# Films with (11-20) faces: mean nearest-neighbour distance, density of states near the Fermi level, band gap and surface energy

This table gives calculated mean nearest-neighbour distance, density of states near the Fermi level, band gap and surface energy for 18 films with (11-20) faces. All values come from PBE calculations that we run in VASP.

| crystal | crystal structure | film | mean nearest-neighbour distance (Å) | DOS within 0.2 eV of the Fermi level (states/eV per atom) | band gap (eV) | surface energy (J/m²) |
|---|---|---|---|---|---|---|
| GaInTe2(11-20) | R-3m | 6.4 Å | 2.85 | 0.274 | 0.0 | 0.263 |
| TaSiC2(11-20) | P3m1 | 6.4 Å | 1.90 | 0.279 | 0.0 | 1.837 |
| ZrWN2(11-20) | P-6m2 | 7.3 Å | 2.09 | 0.315 | 0.0 | 0.915 |
| GeSn2Pb(11-20) | P3m1 | 9.2 Å | 2.76 | 0.376 | 0.0 | 0.299 |
| SrAlGe(11-20) | P-6m2 | 6.5 Å | 2.76 | 0.381 | 0.0 | 0.790 |
| Ni2PtSi6(11-20) | P-3m1 | 3.9 Å | 2.35 | 0.387 | 0.0 | 1.124 |
| MgFeB4(11-20) | P6/mmm | 4.5 Å | 1.91 | 0.390 | 0.0 | 2.090 |
| Al7Cu(11-20) | R-3m | 7.1 Å | 2.69 | 0.406 | 0.0 | 0.988 |
| LuAuGe(11-20) | P6_3mc | 4.4 Å | 2.77 | 0.413 | 0.0 | 1.104 |
| NbN(11-20) | WC type | 11.8 Å | 2.18 | 0.426 | 0.0 | 2.851 |
| InAu2BiSb2(11-20) | R3m | 7.0 Å | 2.77 | 0.440 | 0.0 | 0.363 |
| VB2(11-20) | P6/mmm | 9.0 Å | 1.90 | 0.444 | 0.0 | 3.139 |
| TiNbN2(11-20) | P3m1 | 9.6 Å | 1.96 | 0.545 | 0.0 | 1.243 |
| InNiCu(11-20) | P3m1 | 4.2 Å | 2.57 | 0.595 | 0.0 | 0.940 |
| ZrNbSi2(11-20) | R-3m | 7.4 Å | 2.54 | 0.683 | 0.0 | 1.825 |
| Nb2C(11-20) | CdI2 type | 4.7 Å | 2.10 | 0.868 | 0.0 | 2.934 |
| AuPd(11-20) | R-3m | 8.6 Å | 2.79 | 1.021 | 0.0 | 1.302 |
| FeCo(11-20) | R-3m | 3.8 Å | 2.37 | 1.087 | 0.0 | 2.313 |

With a mean nearest-neighbour distance of 2.35 Å for Ni2PtSi6(11-20) and 2.37 Å for FeCo(11-20), the two crystals are almost equal in this respect, yet the surface energy is 1.124 J/m² for Ni2PtSi6(11-20) and 2.313 J/m² for FeCo(11-20). Crystals with a larger mean nearest-neighbour distance tend to have a lower surface energy.

Compared with ZrWN2(11-20), AuPd(11-20) goes against the trend. It has a larger mean nearest-neighbour distance, 2.79 Å instead of 2.09 Å, and still its surface energy of 1.302 J/m² is higher than the 0.915 J/m² of ZrWN2(11-20). FeCo(11-20) and TiNbN2(11-20) also break the trend. The mean nearest-neighbour distance of FeCo(11-20) is larger (2.37 Å versus 1.96 Å), yet FeCo(11-20) has a higher surface energy, 2.313 J/m² against 1.243 J/m².